### Summary of band gap and density across crystals of space group Pnma

Below are 7 crystals of space group Pnma with their band gap and density. All values were calculated with PBE+D3(BJ) in VASP.

| crystal | band gap (eV) | density (g/cm³) |
|---|---|---|
| BiSeCl | 1.663 | 6.5 |
| BiSeI | 1.460 | 7.2 |
| ScSbSe3 | 0.961 | 5.8 |
| CuSbS2 | 0.689 | 5.2 |
| CuSbSe2 | 0.433 | 6.2 |
| Bi2Te3 | 0.333 | 8.0 |
| CuSbTe2 | 0.217 | 6.5 |

The density and the band gap seem to vary quite independently of each other in these crystals. Going down the group in the series CuSbS2 5.2 g/cm³, CuSbSe2 6.2 g/cm³, CuSbTe2 6.5 g/cm³, the density rises at every step. Of all the crystals here, Bi2Te3 has the highest density (8.0 g/cm³) and CuSbS2 the lowest (5.2 g/cm³).